Calculated values of density of states near the Fermi level and distance to the site's neighbours are reported here for 18 point defects in crystals that contain lithium. All calculations used PBEsol as implemented in VASP.

\begin{tabular}{lrrrr}
\hline
crystal & crystal structure & defect & DOS within 0.4 eV of the Fermi level (states/eV per atom) & mean distance to neighbours (Å) \\
\hline
LiTlGe & P6\_3mc & 25\% Sn & 0.3 & 3.0554 \\
Li9Al4 & C2/m & Ga-doped, cell of 26 atoms & 0.3 & 2.9041 \\
Li3Mg3Ag2 & Amm2 & Sn-doped, cell of 32 atoms & 0.4 & 2.9723 \\
Li2GaAu & F-43m & Zn-doped, cell of 32 atoms & 0.3 & 2.6590 \\
LiAl & I4\_1/amd & Mg-doped, −0.75\% biaxial strain in the (001) plane, cell of 32 atoms & 0.2 & 2.7933 \\
Li2Si & R-3m & In-doped, cell of 24 atoms & 0.2 & 2.5062 \\
NaLiPd6 & C2/m & 16.7\% Pt, +2\% biaxial strain in the (001) plane & 1.0 & 2.7451 \\
LiZn2Ni & Heusler & 25\% W & 0.4 & 2.5916 \\
Li4Fe4As3P & Amm2 & 12.5\% Au & 0.6 & 2.7791 \\
CaLi2ZrAs4 & P4mm & 25\% Mg & 0.3 & 2.6617 \\
Li & hcp & Cd-doped, cell of 48 atoms & 0.5 & 2.9573 \\
LiGe & I4\_1/amd & 8.33\% Si & 0.2 & 2.7563 \\
Li4InAgSn2 & R-3m & Zn-doped, cell of 32 atoms & 0.3 & 2.8159 \\
LiTi2O4 & spinel & 6.25\% B & 0.2 & 2.0595 \\
LiFeAs & P4/nmm & 12.5\% Ga & 0.6 & 2.6634 \\
LiFeO2 & I4\_1/amd & Mn-doped, cell of 32 atoms & 0.5 & 1.9281 \\
Li6Tl5Cd & P3m1 & Ge-doped, cell of 36 atoms & 0.3 & 3.0625 \\
LiInO & P4/mmm & 25\% Mg, −1.5\% biaxial strain in the (001) plane & 0.1 & 2.0401 \\
\hline
\end{tabular}

Ge-doped Li6Tl5Cd has the largest distance to the site's neighbours, at 3.0625 Å. Mn-doped LiFeO2 has the smallest, at 1.9281 Å. No clear relation between distance to the site's neighbours and density of states near the Fermi level is seen in this table. The mean distance to the site's neighbours is 2.0092 Å among the 3 crystals that contain oxygen and 2.7949 Å among the rest. The distance to the site's neighbours of Mg-doped LiAl (2.7933 Å) is close to that of Li4Fe4As3P with 12.5% Au (2.7791 Å), while their densities of states near the Fermi level are 0.2 states/eV per atom and 0.6 states/eV per atom.